The following values of density, volume per atom and formation energy were computed for 7 crystals of space group Pmmm. All calculations were performed with WC in SIESTA.

| crystal | density (g/cm³) | volume per atom (Å³) | formation energy (eV/atom) |
|---|---|---|---|
| Ti2CdPb | 9.0 | 19.22 | 0.008 |
| Ta2AuPd | 16.8 | 16.42 | −0.193 |
| Ta2CuAu | 16.2 | 15.94 | 0.044 |
| Re3MoO12 | 6.6 | 13.40 | −1.805 |
| BaSrZrTiO6 | 5.7 | 13.31 | −3.441 |
| BaSrCoNiO5 | 6.2 | 12.49 | −1.974 |
| SiGeSn2O8 | 6.0 | 10.80 | −1.705 |

At one end of the range lies Ti2CdPb, whose volume per atom of 19.22 Å³ is the largest in the table. At the other end lies SiGeSn2O8, with 10.80 Å³. On the whole, a larger volume per atom is accompanied by a higher density, though some exceptions occur. The trend does not hold for Ti2CdPb and Ta2AuPd: although Ti2CdPb has the larger volume per atom of the two (19.22 Å³ against 16.42 Å³), its density of 9.0 g/cm³ is lower than the 16.8 g/cm³ of Ta2AuPd. The density is obtained as the mean atomic mass divided by the volume per atom. With the mass in u and the volume in Å³, the quotient is multiplied by 1.6605 to give g/cm³. The table may be divided into the 4 crystals that contain oxygen and the others. The mean volume per atom is 12.50 Å³ in the first group and 17.19 Å³ in the second.